# Worked example: effective electron mass and effective hole mass of crystals that contain selenium

The values in the table are not measured but calculated: effective electron mass and effective hole mass for 7 crystals that contain selenium, obtained with GLLB-SC in GPAW 26.7.0. The structures were not relaxed with the same method: that step was done earlier with PBE+D3(BJ).

| crystal | structure | electron mass (mₑ) | hole mass (mₑ) |
|---|---|---|---|
| Mo4Te2Se5S | P3m1 | 0.628 | 1.0 |
| Zr3HfSe7S | P3m1 | 0.508 | 0.4 |
| In2SeS | P3m1 | 0.137 | 0.3 |
| WMoSe4 | P-6m2 | 0.505 | 0.9 |
| GaInSe2 | Cm | 0.119 | 0.2 |
| GaSe | P-6m2 | 0.130 | 0.3 |
| As2Se3 | C2/m | 0.219 | 0.3 |

Crystals with a larger effective hole mass mostly have a larger effective electron mass as well. A case that runs against it is WMoSe4, whose effective hole mass of 0.9 mₑ exceeds the 0.4 mₑ of Zr3HfSe7S, while its effective electron mass of 0.505 mₑ is smaller than the value for Zr3HfSe7S, 0.508 mₑ. In this set, no crystal has an effective hole mass above that of Mo4Te2Se5S (1.0 mₑ), and none has one below that of GaInSe2 (0.2 mₑ).